Here we compare 16 crystals of three elements. For each one the table gives the Poisson's ratio and minimum direct gap. The values come from AM05 calculations in SIESTA.

| crystal | structure | Poisson's ratio | minimum direct gap (eV) |
|---|---|---|---|
| BaSnO3 | R-3 | 0.327 | 2.9 |
| MgHgS2 | R3m | 0.362 | 0.9 |
| CaSnO3 | R-3 | 0.303 | 3.1 |
| CsK2P | Heusler | 0.280 | 1.2 |
| TiSiO4 | Cmmm | 0.260 | 1.0 |
| MgCdO2 | P3m1 | 0.373 | 0.8 |
| BaClF | P4/nmm | 0.310 | 5.8 |
| SrTiO3 | cubic perovskite | 0.233 | 2.2 |
| TiSiO4 | I-4m2 | 0.309 | 2.4 |
| GaIn3P4 | P-43m | 0.274 | 0.9 |
| MgCd2Se3 | P6_3mc | 0.357 | 1.2 |
| MgCd2Te3 | P6_3mc | 0.347 | 1.2 |
| TiSiO4 | F-43m | 0.396 | 4.4 |
| BaTiO3 | R3m | 0.262 | 2.7 |
| Ga2CdO4 | I-4 | 0.341 | 1.8 |
| Al5AuS8 | F-43m | 0.328 | 1.2 |

We find no clear link between the minimum direct gap and the Poisson's ratio in these crystals. Group the crystals. Those that contain magnesium (4 of them) average 0.360 in Poisson's ratio. The remaining ones average 0.302. At the top of the Poisson's ratio scale stands TiSiO4 (F-43m), with 0.396. At the bottom stands SrTiO3, with 0.233.